Here we look at 11 aluminium vacancies. Their maximum shift of a host atom and outward shift of the neighbours were calculated in LAMMPS 22 Jul 2025 with EAM, and the table below shows the results.

```
crystal  crystal structure                                                                 defect  max. shift of a host atom (Å)  mean outward shift of neighbours (Å)
TiAl                P4/mmm                                           Al vacancy, cell of 31 atoms                          0.018                                 -0.01
AlCo                P4/mmm  Al vacancy, −0.5% biaxial strain in the (001) plane, cell of 31 atoms                          0.033                                 -0.03
TiAl3                 Cmmm                  Al vacancy (next to 10 Al and 2 Ti), cell of 35 atoms                          0.040                                 -0.01
AlCu3               P4/mmm                                           Al vacancy, cell of 31 atoms                          0.052                                 -0.05
TiAl2             I4_1/amd                   Al vacancy (next to 8 Al and 4 Ti), cell of 23 atoms                          0.054                                 -0.02
Al3Cu                P-3m1                           Al vacancy (next to 12 Al), cell of 35 atoms                          0.057                                 -0.04
Al5Ag3                Amm2                             Al vacancy (site 1 of 4), cell of 31 atoms                          0.072                                 -0.06
AlCu                P4/mmm  Al vacancy, +1.5% biaxial strain in the (001) plane, cell of 31 atoms                          0.097                                 -0.05
Al6Ag                 C2/m                   Al vacancy (next to 3 Ag and 9 Al), cell of 27 atoms                          0.101                                 -0.07
Al5Ni3                C2/m                   Al vacancy (next to 7 Al and 5 Ni), cell of 31 atoms                          0.209                                 -0.04
ZrAl2             P6_3/mmc                             Al vacancy (site 2 of 2), cell of 35 atoms                          0.294                                 -0.27
```

Crystals with a larger maximum shift of a host atom tend to have a smaller outward shift of the neighbours. You can see an exception in the Al vacancy in Al5Ni3 and the Al vacancy in Al5Ag3: the Al vacancy in Al5Ni3 has the larger maximum shift of a host atom of the two, 0.209 Å compared with 0.072 Å, and still its outward shift of the neighbours (-0.04 Å) is larger than that of the Al vacancy in Al5Ag3 (-0.06 Å). You will find one more exception when you look at the Al vacancy in Al3Cu and the Al vacancy in AlCu3: the maximum shift of a host atom of the Al vacancy in Al3Cu is larger, 0.057 Å against 0.052 Å, while its outward shift of the neighbours is still larger, -0.04 Å compared with -0.05 Å. For the 3 crystals in the table that contain titanium, the outward shift of the neighbours averages -0.01 Å. The other crystals have a mean outward shift of the neighbours of -0.08 Å.